This table lists the maximum zone-centre phonon frequency without LO shift, minimum optical phonon frequency and formation energy of 19 crystals of space group Fm-3m. The values were calculated with MACE-MPA-0 in MACE.

\begin{tabular}{lrrr}
\hline
crystal & max. phonon at Γ, no LO shift (cm⁻¹) & min. optical phonon at Γ (cm⁻¹) & formation energy (eV/atom) \\
\hline
PaBa2LaO6 & 735.9 & -169.55 & -3.41 \\
Ca2ScTaO6 & 879.6 & -226.11 & -3.24 \\
Sr2HfSnO6 & 789.2 & -160.12 & -2.95 \\
LuAl2BiO6 & 835.0 & -286.33 & -2.71 \\
Mg2TaAlO6 & 928.8 & -300.09 & -2.65 \\
Ca2AlSbO6 & 821.0 & -204.69 & -2.62 \\
Ca2ScRuO6 & 835.7 & -215.71 & -2.52 \\
HfNbSn2O6 & 713.4 & -136.88 & -2.27 \\
Sr2SbPO6 & 745.7 & -125.35 & -2.22 \\
Ba2SbPO6 & 647.6 & -191.44 & -2.18 \\
Ca2SbPO6 & 809.9 & -211.87 & -2.14 \\
ZrTiGe2O6 & 836.7 & -250.46 & -2.10 \\
ZrSnPb2O6 & 757.2 & -166.44 & -2.04 \\
KYSn2O6 & 813.6 & -285.32 & -2.02 \\
La2MnGa6 & 196.2 & 73.11 & -0.59 \\
Nb6AlSnC2 & 503.0 & -67.08 & -0.31 \\
TaNbCo6 & 261.1 & 77.96 & -0.19 \\
Nb3Mo & 229.5 & 174.56 & -0.05 \\
Au3Sn & 91.3 & 62.96 & -0.04 \\
\hline
\end{tabular}

The table spans values of the formation energy from −3.41 eV/atom to −0.04 eV/atom. The top value is found for Au3Sn. The bottom value is found for PaBa2LaO6. Most crystals with a higher maximum zone-centre phonon frequency without LO shift show a lower formation energy. This does not have to hold for every pair. One exception can be seen when ZrTiGe2O6 is compared with PaBa2LaO6. ZrTiGe2O6 has the higher maximum zone-centre phonon frequency without LO shift, 836.7 cm⁻¹ against 735.9 cm⁻¹. But its formation energy is higher, −2.10 eV/atom against −3.41 eV/atom. Another case is KYSn2O6 compared with HfNbSn2O6. Here KYSn2O6 has 813.6 cm⁻¹ for the maximum zone-centre phonon frequency without LO shift and HfNbSn2O6 has 713.4 cm⁻¹. For the formation energy, the value of KYSn2O6 is −2.02 eV/atom and that of HfNbSn2O6 is −2.27 eV/atom. This means that KYSn2O6 has the higher maximum zone-centre phonon frequency without LO shift but a higher formation energy. One element changes down its group in the series Ca2SbPO6 −2.14 eV/atom, Sr2SbPO6 −2.22 eV/atom, Ba2SbPO6 −2.18 eV/atom. The formation energy neither increases nor decreases all the way. A negative entry in this table should be read as an imaginary frequency. If a structure has an imaginary frequency, it is not stable in this form.